Listed below are the Fermi velocity, volume per atom and density of 14 crystals of space group Amm2, as calculated with r2SCAN in the unnamed code.

```
crystal,mean Fermi velocity (×10⁵ m/s),volume per atom (Å³),density (g/cm³)
InAgSn,11.584,23.1,8.2
AlInBi2,9.039,28.4,8.2
InCuSn,11.524,20.7,8.0
GdYGe2,4.472,23.1,7.0
TiNbB2,4.666,11.0,6.1
La2SiGe,3.120,26.5,5.9
La2InSi,2.390,29.6,5.9
InAlSb2,7.503,27.1,5.9
La2ZnSi,2.342,26.7,5.8
La2AlSi,2.653,27.7,5.0
CsSeN,3.195,28.3,4.4
CsNO,1.771,21.0,4.3
CaZrSi2,4.463,20.0,3.9
CsSN,2.993,26.1,3.8
```

The highest Fermi velocity in the table belongs to InAgSn, at 11.584 ×10⁵ m/s, and the lowest to CsNO, at 1.771 ×10⁵ m/s. Sorting by Fermi velocity brings out a trend: the density is mostly higher where the Fermi velocity is higher, even if not in every case. For CaZrSi2 and La2InSi the tendency is reversed: Fermi velocity 4.463 ×10⁵ m/s against 2.390 ×10⁵ m/s, density 3.9 g/cm³ against 5.9 g/cm³, so CaZrSi2 has the higher Fermi velocity but the lower density. Similar Fermi velocity (4.472 ×10⁵ m/s for GdYGe2, 4.463 ×10⁵ m/s for CaZrSi2) goes here with a clearly different density (7.0 g/cm³ and 3.9 g/cm³). Averaged over the 5 crystals that contain indium, the Fermi velocity is 8.408 ×10⁵ m/s, against 3.297 ×10⁵ m/s for the rest.